Electronic permittivity, static permittivity and minimum direct gap of crystals that contain magnesium

For 8 crystals that contain magnesium, the table reports electronic permittivity, static permittivity and minimum direct gap as obtained from calculations with PBE. These calculations were carried out in Quantum ESPRESSO.

| crystal | electronic relative permittivity | static relative permittivity | minimum direct gap (eV) |
|---|---|---|---|
| Mg2ZnO3 (P-3m1) | 3.8 | 16 | 3.1 |
| MgZnO2 (C2/m) | 4.2 | 19 | 2.2 |
| MgSiN2 (Pna2_1) | 4.4 | 9 | 4.4 |
| MgSe (zinc blende) | 4.7 | 7 | 2.5 |
| MgCdPb2O4 (Pm) | 4.8 | 12 | 2.1 |
| Mg2PBr (P3m1) | 5.8 | 13 | 1.8 |
| Mg2PI (P3m1) | 6.6 | 14 | 2.1 |
| SrMg2As2 (P-3m1) | 8.9 | 15 | 1.5 |

MgSiN2 shows the largest minimum direct gap in the table, with 4.4 eV. SrMg2As2 lies at the other end, with 1.5 eV. In most cases, a larger minimum direct gap goes with a lower electronic permittivity. The trend does not hold for MgSiN2 relative to Mg2ZnO3. The minimum direct gap is larger for MgSiN2 (4.4 eV) than for Mg2ZnO3 (3.1 eV). The electronic permittivity of MgSiN2 (4.4) is nonetheless higher than that of Mg2ZnO3 (3.8).